Computed density and minimum optical phonon frequency of crystals of space group I-42m

The table below lists the density and minimum optical phonon frequency of 14 crystals of space group I-42m, all calculated with MACE-MPA-0 in MACE.

```
crystal,density (g/cm³),min. optical phonon at Γ (cm⁻¹)
LuYAl2O6,6.8,-196
Sc2ZrPbO6,6.3,-258
Cu2HgSiTe4,6.2,39
ZnCu2PbSe4,6.0,48
Ge7Pb,5.9,58
KLaNb2O6,5.7,-62
AlCu2AgTe4,5.6,46
LaTi2FeO6,5.5,-153
Zn2AlAgTe4,5.2,38
ScTi2AgO6,5.2,-234
LaSc2TiO6,5.0,-259
SrCaZr2O6,4.8,-135
SrMgTi2O6,4.4,-184
TiMnCu2S4,3.8,61
```

The minimum optical phonon frequency and the density do not appear to be connected in any evident way here.

One point about the table: negative values are the usual way of writing imaginary frequencies, and their presence means the structure is not stable in this form.